Calculations with evGW0@r2SCAN in VASP 6.6.1 gave the band gaps of 9 crystals that contain copper, which the table reports. All calculations start from structures relaxed earlier with r2SCAN. The mean atomic mass is taken from the formula, not calculated.

| crystal | structure | band gap (eV) | mean atomic mass (u) |
|---|---|---|---|
| Sc2CuAgO4 | P-6m2 | 3.182 | 40.7 |
| InCuSi2O6 | R3 | 2.341 | 33.1 |
| Al2CuAgO4 | P-6m2 | 2.294 | 36.2 |
| Ga2CuAgO4 | P-6m2 | 1.583 | 46.9 |
| InCu2BSe4 | I-4 | 1.410 | 71.1 |
| InCu2BTe4 | I-4 | 1.370 | 95.4 |
| Cu2HgSiSe2S2 | Fmm2 | 0.947 | 72.2 |
| Cu2ZnSnS4 | I-42m | 0.719 | 54.9 |
| TlCu2BSe4 | I-4 | 0.488 | 82.3 |

Of all entries, Sc2CuAgO4 has the largest band gap (3.182 eV) and TlCu2BSe4 the smallest band gap (0.488 eV). Across the table, the band gap mostly decreases as the mean atomic mass increases. The tendency does not hold for InCu2BTe4 compared with Cu2ZnSnS4. Although the mean atomic mass of InCu2BTe4 is higher, at 95.4 u against 54.9 u, its band gap of 1.370 eV is larger than the 0.719 eV of Cu2ZnSnS4. The mean band gap is 2.350 eV among the 4 crystals that contain oxygen and 0.987 eV among the others.